This table lists the minimum optical phonon frequency, lattice parameter a and maximum zone-centre phonon frequency without LO shift of 10 crystals with the Heusler structure, as calculated with SevenNet-l3i5 in SevenNet.

<table>
<tr><th>crystal</th><th>min. optical phonon at Γ (cm⁻¹)</th><th>a (Å)</th><th>max. phonon at Γ, no LO shift (cm⁻¹)</th></tr>
<tr><td>VAlFe2</td><td>206.2</td><td>5.7077</td><td>357</td></tr>
<tr><td>VMn2Al</td><td>122.3</td><td>5.8135</td><td>366</td></tr>
<tr><td>MnRu2Si</td><td>158.1</td><td>5.9234</td><td>301</td></tr>
<tr><td>TaMn2Al</td><td>121.1</td><td>5.9921</td><td>322</td></tr>
<tr><td>Ru2SiAs</td><td>103.0</td><td>5.9994</td><td>205</td></tr>
<tr><td>NbMn2Al</td><td>103.9</td><td>6.0118</td><td>340</td></tr>
<tr><td>Ni2PtSn</td><td>108.3</td><td>6.0901</td><td>192</td></tr>
<tr><td>Ta2OsMo</td><td>107.6</td><td>6.4124</td><td>146</td></tr>
<tr><td>Ta2IrW</td><td>21.4</td><td>6.4263</td><td>103</td></tr>
<tr><td>ZrAlGa2</td><td>-52.6</td><td>6.6129</td><td>149</td></tr>
</table>

Crystals with a higher minimum optical phonon frequency mostly have a smaller lattice parameter a. Against the tendency, Ni2PtSn has a higher minimum optical phonon frequency than Ru2SiAs (108.3 cm⁻¹ against 103.0 cm⁻¹) and still a lattice parameter a that is larger, 6.0901 Å against 5.9994 Å. Lattice parameter a ranges from 5.7077 Å for VAlFe2 to 6.6129 Å for ZrAlGa2. Of the crystals in the table, 4 contain manganese. Their mean lattice parameter a is 5.9352 Å, while the remaining ones average 6.2081 Å. Down the group, with all else equal, the lattice parameter a shows no steady trend: VMn2Al 5.8135 Å, NbMn2Al 6.0118 Å, TaMn2Al 5.9921 Å.

Where the table gives a negative phonon frequency, the frequency is in fact imaginary. This means the structure is not stable in this form.